Volume per atom and density of crystals of space group P-4m2

The table lists volume per atom and density for 12 crystals of space group P-4m2, calculated with PET-OMAD-S in UPET. The mean atomic mass column comes from the formula, not from the calculations.

```
crystal         volume per atom (Å³)  density (g/cm³)  mean atomic mass (u)
BaSr3Ca2Mo2O12                 14.03              5.1                  43.2
ZnCdO2                         13.80              6.3                  52.4
YTaO4                          11.18              8.3                  55.6
Cu2BrCl                        20.08              5.0                  60.6
InAgS2                         23.85              5.0                  71.7
Co2PdPtSi2                     13.30              9.9                  79.3
In2AsP                         26.78              5.2                  83.9
Mg2AgPdSb2                     21.49              6.5                  84.4
MgHg3O4                        15.85              9.0                  86.3
Ti2CuSb3                       19.16              7.6                  87.4
Ga6BiSb5                       29.00              5.9                 103.0
GeSn2Pb4C                      30.91              7.7                 143.9
```

GeSn2Pb4C has the largest volume per atom at 30.91 Å³. YTaO4 has the smallest volume per atom at 11.18 Å³. Crystals with a larger volume per atom mostly have a higher mean atomic mass, with some exceptions. InAgS2 and MgHg3O4 go against this: InAgS2 has the larger volume per atom (23.85 Å³ against 15.85 Å³) but the lower mean atomic mass (71.7 u against 86.3 u). In2AsP and Ti2CuSb3 give another counterexample. The volume per atom of In2AsP, 26.78 Å³, is larger than the 19.16 Å³ of Ti2CuSb3, while the mean atomic mass of In2AsP, 83.9 u, is lower than the 87.4 u of Ti2CuSb3. Calculations like these say nothing on whether all the crystals can be made. Some of them exist only on paper.